Sheets that contain selenium: mean nearest-neighbour distance and density of states near the Fermi level

The table lists mean nearest-neighbour distance and density of states near the Fermi level for 9 sheets that contain selenium. All values were calculated with PBEsol in VASP.

| crystal | mean nearest-neighbour distance (Å) | DOS within 0.2 eV of the Fermi level (states/eV per atom) |
|---|---|---|
| Ta2PdSe2S4 | 2.420 | 0.16 |
| TiSnTeSe3 | 2.610 | 0.29 |
| TiReSe2S2 | 2.411 | 0.34 |
| HfTi2TeSe5 | 2.574 | 0.28 |
| TaMoSe3S | 2.473 | 0.49 |
| TiMoTe2Se2 | 2.580 | 0.56 |
| NbMoSe3S | 2.477 | 0.53 |
| CrSe2 | 2.454 | 0.84 |
| NbW3Te2Se6 | 2.564 | 0.52 |

The density of states near the Fermi level does not follow the mean nearest-neighbour distance in any clear way here. The largest mean nearest-neighbour distance in the table is that of TiSnTeSe3, 2.610 Å. The smallest is that of TiReSe2S2, 2.411 Å.